The table below lists the change in volume per atom, distance to the site's neighbours and density of states near the Fermi level of 18 point defects in crystals that contain titanium, all calculated with r2SCAN in VASP.

```
crystal,crystal structure,defect,change in volume (%),mean distance to neighbours (Å),DOS within 0.4 eV of the Fermi level (states/eV per atom)
TiAl3,I4/mmm,4.17% Hg,1.13,2.82,0.39
HfTi2TaSi8,Pm,"Mg-doped, cell of 24 atoms",1.94,2.74,0.28
Ti2TaNbRu4,P4/mmm,12.5% Hf,0.93,2.74,0.74
ZrTiSi2,Pmn2_1,12.5% Ta,0.03,2.67,0.34
TiMo3CN3,P3m1,16.7% B,2.60,2.34,0.45
Ti2CN,R-3m,14.3% P,4.17,2.32,0.32
Hf3TiC2N2,R3m,8.33% Zr,0.30,2.29,0.26
Ti8CN7,Cmmm,14.3% P,7.70,2.28,0.41
Zr4HfTi2N7,Cm,14.3% C,1.16,2.24,0.34
HfTiVN3,P-3m1,16.7% Zr,1.56,2.22,0.51
HfTi2N3,P-3m1,12.5% Mo,0.40,2.21,0.37
TiTaAlC,P-3m1,"Hf-doped, cell of 32 atoms",1.15,2.20,0.31
Ti3CN2,P-3m1,8.33% Hf,2.05,2.20,0.36
TiTaCN,R3m,"B-doped, cell of 28 atoms",0.62,2.18,0.31
TiNbAlC,P-3m1,12.5% N,-0.48,2.17,0.33
Ti2SnC,P6_3/mmc,6.25% Ta,0.27,2.16,0.48
HfTiW2O8,Cmm2,6.25% H,-0.43,2.01,0.33
TiH2,fluorite,"N-doped, cell of 24 atoms",3.84,1.92,0.39
```

If we sort the crystals by distance to the site's neighbours, their change in volume per atom follows no clear pattern. Of all the crystals in the table, TiAl3 with 4.17% Hg has the largest distance to the site's neighbours, 2.82 Å, and N-doped TiH2 the smallest, 1.92 Å.